## Computed defect formation energy, outward shift of the neighbours and maximum shift of a host atom for a set of germanium vacancies

This table gives calculated defect formation energy, outward shift of the neighbours and maximum shift of a host atom for 14 germanium vacancies. The method is SevenNet-0, and the program is SevenNet 0.13.0.

| crystal | crystal structure | defect | defect formation energy (eV) | mean outward shift of neighbours (Å) | max. shift of a host atom (Å) |
|---|---|---|---|---|---|
| ZnGeAsN | P3m1 | Ge vacancy, cell of 35 atoms | 1.447 | 0.63 | 0.6 |
| Sr2Ni2SiGe | Pmm2 | Ge vacancy, cell of 23 atoms | 2.000 | 0.26 | 0.3 |
| GeBi2Te4 | – | Ge vacancy, sheet, cell of 27 atoms | 0.738 | -0.02 | 0.3 |
| Mg2Ge | antifluorite | Ge vacancy, cell of 23 atoms | 1.255 | -0.05 | 0.0 |
| GeO2 | P3_221 | Ge vacancy, cell of 26 atoms | 6.817 | -0.19 | 0.6 |
| SiGe | P3m1 | Ge vacancy (site 1 of 3), +1.5% biaxial strain in the (0001) plane, cell of 23 atoms | 2.275 | -0.23 | 0.3 |
| Si13Ge3 | Cm | Ge vacancy (site 1 of 3), cell of 31 atoms | 2.055 | -0.24 | 0.3 |
| Si3Ge3SnC | R3m | Ge vacancy, cell of 31 atoms | 0.733 | -0.25 | 0.9 |
| SiGe7 | Amm2 | Ge vacancy (site 1 of 5), cell of 31 atoms | 1.694 | -0.30 | 0.4 |
| Ge9Sn | R3m | Ge vacancy (site 7 of 9), cell of 29 atoms | 1.143 | -0.30 | 0.4 |
| Ge3Sn | P6_3mc | Ge vacancy (next to 4 Ge), cell of 31 atoms | 0.692 | -0.60 | 2.1 |
| Si5Ge3 | Cm | Ge vacancy (site 3 of 3), cell of 31 atoms | 1.704 | -0.61 | 2.1 |
| Si3Ge2 | R3m | Ge vacancy (site 4 of 4), cell of 29 atoms | 1.557 | -0.63 | 2.2 |
| Si5Ge6Sn | P3m1 | Ge vacancy (site 1 of 6), cell of 35 atoms | 1.770 | -0.65 | 2.2 |

In general, the outward shift of the neighbours is smaller where the maximum shift of a host atom is larger, though not in every case. The Ge vacancy in ZnGeAsN and the Ge vacancy in SiGe go against the tendency. With 0.6 Å against 0.3 Å, the maximum shift of a host atom of the Ge vacancy in ZnGeAsN is larger, while its outward shift of the neighbours, 0.63 Å, is larger than that of the Ge vacancy in SiGe, -0.23 Å. The outward shift of the neighbours ranges from -0.65 Å for the Ge vacancy in Si5Ge6Sn to 0.63 Å for the Ge vacancy in ZnGeAsN. Each defect is neutral. Atoms removed or added are exchanged with the pure elements, and the energies refer to this exchange.